## Computed mean nearest-neighbour distance, density and formation energy for a set of crystals of space group C2/m

The following table gathers calculated values of the mean nearest-neighbour distance, density and formation energy for 9 crystals of space group C2/m. All of them come from r2SCAN calculations carried out in VASP 6.6.1.

| crystal | mean nearest-neighbour distance (Å) | density (g/cm³) | formation energy (eV/atom) |
|---|---|---|---|
| W3Si4Ge2 | 2.601 | 10.7 | -0.141 |
| TaFePb2O6 | 2.119 | 9.7 | -2.045 |
| GaAuTe2 | 2.894 | 8.9 | -0.127 |
| LuCN | 1.685 | 8.4 | -0.756 |
| WMo3Si8 | 2.585 | 7.2 | -0.424 |
| BiSbTe3 | 2.934 | 6.7 | -0.017 |
| Ti2V2CN | 2.022 | 5.3 | -0.962 |
| NbNO | 1.925 | 5.0 | -1.994 |
| Mg3CoF8 | 1.978 | 3.6 | -3.475 |

The formation energy spans a range from -3.475 eV/atom for Mg3CoF8 to -0.017 eV/atom for BiSbTe3. Crystals with a larger mean nearest-neighbour distance mostly show a higher formation energy too, even if a few do not follow this pattern. Compare TaFePb2O6 with LuCN. Although TaFePb2O6 has the larger mean nearest-neighbour distance (2.119 Å versus 1.685 Å), its formation energy of -2.045 eV/atom is lower than that of LuCN, which is -0.756 eV/atom.